## Point defects in crystals that contain fluorine: maximum atomic spin moment and maximum gap near the Fermi level

Using SIESTA 5.4.2 at the PW91 level, we have calculated the maximum atomic spin moment and maximum gap near the Fermi level of 6 point defects in crystals that contain fluorine, and the table below sets them side by side. All crystal structures had first been relaxed with PBEsol, and the calculations were then carried out on those structures.

| crystal | crystal structure | defect | max. spin moment of an atom (μB) | max. gap near the Fermi level (eV) |
|---|---|---|---|---|
| LiF | wurtzite | O-doped, cell of 36 atoms | 0.852 | 5.1 |
| SrCaF4 | P4/mmm | Ca vacancy, cell of 47 atoms | 0.149 | 7.2 |
| KSrCO3F | P-6m2 | N-doped, cell of 42 atoms | 0.765 | 3.0 |
| CaF2 | Pnma | F vacancy (3-fold site), cell of 23 atoms | 0.202 | 5.5 |
| Cs2PtF6 | Fm-3m | F vacancy, cell of 35 atoms | 0.645 | 1.1 |
| VF2 | P4_2/mnm | O-doped, +0.5% biaxial strain in the (001) plane, cell of 24 atoms | 2.716 | 0.4 |

In most cases, a crystal with a larger maximum gap near the Fermi level has a smaller maximum atomic spin moment, though this should be read as a tendency rather than a strict rule. O-doped LiF is one case that doesn't fit. Its maximum gap near the Fermi level of 5.1 eV is larger than the 1.1 eV of the F vacancy in Cs2PtF6. Its maximum atomic spin moment of 0.852 μB is larger than the 0.645 μB of the F vacancy in Cs2PtF6. In the table, the Ca vacancy in SrCaF4 has the largest maximum gap near the Fermi level and O-doped VF2 the smallest, with values of 7.2 eV and 0.4 eV respectively.